## Values of density of states near the Fermi level, lattice parameter b, lattice parameter c and volume per atom in crystals of space group Pnnm that contain carbon

Calculations with HSE06 in the unnamed plane-wave code supplied the density of states near the Fermi level, lattice parameter b, lattice parameter c and volume per atom of the 7 crystals of space group Pnnm that contain carbon shown in the table.

| crystal | DOS within 0.2 eV of the Fermi level (states/eV per atom) | b (Å) | c (Å) | volume per atom (Å³) |
|---|---|---|---|---|
| Ti2CN | 0.249 | 5.135 | 2.96 | 9.69 |
| Hf2CN | 0.193 | 5.511 | 3.19 | 12.07 |
| Mo2C | 0.464 | 5.220 | 3.00 | 12.14 |
| W2C | 0.389 | 5.256 | 3.01 | 12.30 |
| Zr2CN | 0.218 | 5.570 | 3.22 | 12.39 |
| Ta2C | 0.173 | 5.507 | 3.05 | 13.71 |
| Nb2C | 0.264 | 5.508 | 3.06 | 13.80 |

Sorting the table by lattice parameter b gives the same order as sorting it by lattice parameter c, with no exceptions. Replacing one element by the heavier members of its group does not change the lattice parameter b in a single direction: Ti2CN 5.135 Å, Zr2CN 5.570 Å, Hf2CN 5.511 Å.